Calculated formation energy, volume per atom and density of crystals of three elements

This table gives calculated formation energy, volume per atom and density for 12 crystals of three elements. The calculations used MACE-MPA-0 and were run in MACE. The mean atomic mass is set by the formula alone, not by the calculations.

| crystal | structure | formation energy (eV/atom) | volume per atom (Å³) | mean atomic mass (u) | density (g/cm³) |
|---|---|---|---|---|---|
| Zr2SiN4 | spinel | −1.194 | 11.89 | 38.08 | 5.318 |
| Ru3PbO8 | C2/m | −1.101 | 11.95 | 53.20 | 7.394 |
| Ta2NbCo9 | R3m | −0.202 | 12.19 | 82.10 | 11.186 |
| HfSnO4 | Pnc2 | −2.732 | 12.36 | 60.20 | 8.087 |
| Ru4SiGe | Pmn2_1 | −0.242 | 13.61 | 84.17 | 10.267 |
| TaAl2Rh | P4/mmm | −0.460 | 15.19 | 84.46 | 9.235 |
| Ta2NbAl9 | Fmmm | −0.373 | 15.31 | 58.14 | 6.304 |
| BaNi2Ge2 | I4/mmm | −0.463 | 20.82 | 80.00 | 6.379 |
| Ga2AsP | Pm | −0.392 | 22.18 | 61.34 | 4.592 |
| SrHfZn2 | P4/mmm | −0.097 | 22.84 | 99.22 | 7.215 |
| PrPd2Sb2 | I4/mmm | −0.797 | 23.00 | 119.45 | 8.623 |
| SnPbP2 | P2/c | 0.037 | 26.82 | 96.96 | 6.003 |

Crystals with a higher mean atomic mass tend to have a larger volume per atom as well. Ta2NbCo9 and Ta2NbAl9 are an exception. Ta2NbCo9 has a higher mean atomic mass than Ta2NbAl9 (82.10 u and 58.14 u), but a smaller volume per atom (12.19 Å³ and 15.31 Å³).